# Films with (110) faces that contain tin: density of states near the Fermi level, work function and surface energy

The table lists density of states near the Fermi level, work function and surface energy for 9 films with (110) faces that contain tin, calculated with r2SCAN in GPAW.

```
crystal        crystal structure    film  DOS within 0.2 eV of the Fermi level (states/eV per atom)  work function (eV)  surface energy (J/m²)
LiPd2Sn(110)             Heusler   8.9 Å                                                       0.38                4.26                    1.0
LiMgPdSn(110)              F-43m   9.1 Å                                                       0.32                3.61                    0.9
LiCdPtSn(110)              F-43m   9.2 Å                                                       0.31                4.01                    0.7
PdSn4(110)                  Ccce  11.2 Å                                                       0.37                4.20                    0.5
PtSn4(110)                  Ccce   5.6 Å                                                       0.38                4.48                    0.5
SrSnP(110)                P4/nmm   9.2 Å                                                       0.22                3.50                    0.4
SnAs(110)              rock salt   4.0 Å                                                       0.73                5.09                    0.4
AuSn(110)              CsCl type   9.9 Å                                                       0.43                4.35                    0.4
GaSnTe2(110)              P4/mmm  12.2 Å                                                       0.44                4.60                    0.2
```

In most pairs of crystals, the one with the higher density of states near the Fermi level also has the larger work function. The tendency does not hold for LiMgPdSn(110) and LiCdPtSn(110). Although the density of states near the Fermi level of LiMgPdSn(110) is higher (0.32 states/eV per atom compared with 0.31 states/eV per atom), its work function of 3.61 eV is smaller than the 4.01 eV of LiCdPtSn(110).